**Values of densities of states near the Fermi level across crystals of space group Fmmm that contain tungsten**

For 6 crystals of space group Fmmm that contain tungsten, the densities of states near the Fermi level were calculated with LDA using SIESTA and are given below. Before the calculations, each crystal structure was relaxed with PBEsol. Unlike the other columns, the mean atomic mass comes directly from the formula, not from the calculations.

```json
[
  {"crystal": "Ta2W", "mean atomic mass (u)": 181.91, "DOS within 0.2 eV of the Fermi level (states/eV per atom)": 0.9},
  {"crystal": "NbW4", "mean atomic mass (u)": 165.65, "DOS within 0.2 eV of the Fermi level (states/eV per atom)": 0.4},
  {"crystal": "W2Mo", "mean atomic mass (u)": 154.54, "DOS within 0.2 eV of the Fermi level (states/eV per atom)": 0.5},
  {"crystal": "W3Mo2", "mean atomic mass (u)": 148.68, "DOS within 0.2 eV of the Fermi level (states/eV per atom)": 0.5},
  {"crystal": "Ta2WMo2", "mean atomic mass (u)": 147.53, "DOS within 0.2 eV of the Fermi level (states/eV per atom)": 0.5},
  {"crystal": "WMo2", "mean atomic mass (u)": 125.25, "DOS within 0.2 eV of the Fermi level (states/eV per atom)": 0.6}
]
```

The density of states near the Fermi level spans from 0.4 states/eV per atom for NbW4 to 0.9 states/eV per atom for Ta2W. No consistent trend connects the mean atomic mass with the density of states near the Fermi level here.